The calculated bulk modulus, mean nearest-neighbour distance and estimated Vickers hardness of a set of crystals that contain arsenic

The table brings together 8 crystals that contain arsenic and their bulk modulus, mean nearest-neighbour distance and estimated Vickers hardness, every figure the result of a calculation with SevenNet-0, run in SevenNet 0.13.0.

| crystal | structure | bulk modulus (GPa) | mean nearest-neighbour distance (Å) | estimated Vickers hardness (GPa) |
|---|---|---|---|---|
| GaIn4Sb2As3 | Cm | 42 | 2.66 | 2 |
| In3As2P | C222_1 | 46 | 2.61 | 3 |
| GaIn2As3 | P3m1 | 46 | 2.59 | 3 |
| Al2In2SbAs3 | R3m | 51 | 2.57 | 3 |
| Al2Ga5As6P | R3m | 64 | 2.46 | 4 |
| Al6SbAs2P3 | C2 | 79 | 2.42 | 5 |
| Al2AsP | P-4m2 | 83 | 2.41 | 5 |
| AlGaBAs3 | P3m1 | 72 | 2.29 | 5 |

For mean nearest-neighbour distance, GaIn4Sb2As3 sits at the upper end of the table with 2.66 Å and AlGaBAs3 at the lower end with 2.29 Å. As a loose trend, the mean nearest-neighbour distance is smaller in those crystals whose estimated Vickers hardness is higher.